The maximum atomic spin moment and elastic constant C13 of crystals of three elements, calculated

Calculated values of maximum atomic spin moment and elastic constant C13 follow for 6 crystals of three elements. Method: PBE. Program: VASP.

| crystal | max. spin moment of an atom (μB) | C13 (GPa) |
|---|---|---|
| NiAu2Pd (P4/mmm) | 0.440 | 155 |
| TaRuC2 (P4/mmm) | 0.397 | 147 |
| CoNiCu (I4mm) | 1.688 | 144 |
| ZnCuO2 (P-4m2) | 0.513 | 122 |
| GdLuO3 (P3m1) | 6.767 | 93 |
| AlCoAg (P3m1) | 1.164 | 67 |

- The elastic constant C13 ranges from 67 GPa for AlCoAg to 155 GPa for NiAu2Pd.
- Broadly, as the maximum atomic spin moment rises here, the elastic constant C13 falls.
- One exception: NiAu2Pd has a larger maximum atomic spin moment than TaRuC2, 0.440 μB against 0.397 μB, but a higher elastic constant C13, 155 GPa against 147 GPa.